We calculated the maximum atomic spin moment and Fermi velocity of 11 crystals of the CsCl type with r2SCAN in VASP 6.6.1 and list the results below. Structural relaxation preceded these calculations and used PBE. Unlike the other columns, the mean atomic mass comes from the formula, not from the calculations.

| crystal | max. spin moment of an atom (μB) | mean Fermi velocity (×10⁵ m/s) | mean atomic mass (u) |
|---|---|---|---|
| SmCd | 5.42 | 0.99 | 131.4 |
| CoPt | 2.20 | 4.57 | 127.0 |
| GdCu | 6.86 | 4.86 | 110.4 |
| EuCu | 6.56 | 3.44 | 107.8 |
| RhRu | 1.35 | 4.52 | 102.0 |
| CuRh | 1.01 | 4.46 | 83.2 |
| CoRh | 2.28 | 5.24 | 80.9 |
| FeRu | 3.12 | 3.23 | 78.5 |
| CoGe | 0.99 | 7.73 | 65.8 |
| MnNi | 3.83 | 4.81 | 56.8 |
| TiCu | 0.72 | 3.76 | 55.7 |

CoGe has the highest Fermi velocity in the table, at 7.73 ×10⁵ m/s, and SmCd the lowest, at 0.99 ×10⁵ m/s. No consistent trend links the mean atomic mass to the Fermi velocity here.

Splitting the table into the 3 crystals that contain cobalt and the rest gives a mean Fermi velocity of 5.85 ×10⁵ m/s for the first group and 3.76 ×10⁵ m/s for the second. Although the Fermi velocity is almost equal for the two crystals (4.86 ×10⁵ m/s for GdCu, 4.81 ×10⁵ m/s for MnNi), they differ clearly in mean atomic mass (110.4 u against 56.8 u).